Here 13 films with (001) faces that contain oxygen are compared by their band gap and mean nearest-neighbour distance, each value calculated with PBE as implemented in CP2K.

```
crystal,crystal structure,film,band gap (eV),mean nearest-neighbour distance (Å)
Si5Se2O8(001),–,"9 Å, Se at the surface",2.768,1.693
CaMoO4(001),I4_1/a,5.8 Å,3.473,1.883
RuO2(001),rutile,4.6 Å,0.000,1.883
RhO2(001),rutile,4.7 Å,0.000,1.908
Ge3Sn2O10(001),–,"7 Å, Sn at the surface",0.000,1.919
IrO2(001),rutile,9.5 Å,0.000,1.936
HfO2(001),Pbca,5.0 Å,3.359,1.998
CaMgCuO3(001),–,"12 Å, Mg at the surface",0.000,2.053
MgO(001),rock salt,8.4 Å,3.543,2.123
ZrHfSe2O2(001),–,"7 Å, Se at the surface",0.000,2.174
CdO(001),–,"7 Å, Cd at the surface",0.000,2.351
CaO(001),–,"14 Å, Ca at the surface",3.311,2.388
Ba2PbO4(001),I4/mmm,6.7 Å,1.403,2.407
```

Reading down the column, Ba2PbO4(001) has the largest mean nearest-neighbour distance, 2.407 Å, and Si5Se2O8(001) the smallest, 1.693 Å. For this set, knowing band gap tells us little about mean nearest-neighbour distance.